Listed below are the Debye temperature, longitudinal speed of sound and shear modulus of 12 crystals that contain barium. All values were calculated with PET-OMat-S in UPET 0.3.1.

```
crystal       structure  elastic Debye temperature (K)  longitudinal speed of sound (km/s)  shear modulus (GPa)
BaGa2Te4           Cccm                         146.37                                2.54                 11.0
BaGa4Au3         P4/mmm                         164.62                                3.01                 17.9
BaMnBiP          I4/mmm                         180.32                                2.73                 17.9
Ba2Mg3Hf2Co2       P2/m                         205.04                                3.31                 19.8
Ba2MgS3           P-3m1                         244.46                                4.33                 19.4
BaHfCCl             R3m                         281.20                                4.09                 39.5
Ba3SrSi8            R32                         287.35                                4.65                 25.6
BaCaMo2O8           I-4                         305.85                                4.55                 23.2
Ba2Zr2Ge3O12        R-3                         384.70                                5.25                 43.1
BaSrHf2O6        P4/mmm                         481.75                                6.12                 98.2
Ba2TaFeO6        P4/mmm                         487.51                                6.03                 91.6
BaCaMn2O6        P4/mmm                         515.86                                6.26                 67.7
```

A higher Debye temperature mostly goes with a higher longitudinal speed of sound. Against this tendency, BaMnBiP has a higher Debye temperature than BaGa4Au3 (180.32 K and 164.62 K) and still a lower longitudinal speed of sound (2.73 km/s and 3.01 km/s). For the 5 crystals that contain oxygen, the mean longitudinal speed of sound is 5.64 km/s, compared with 3.52 km/s for the rest. The longitudinal speed of sound ranges from 2.54 km/s for BaGa2Te4 to 6.26 km/s for BaCaMn2O6.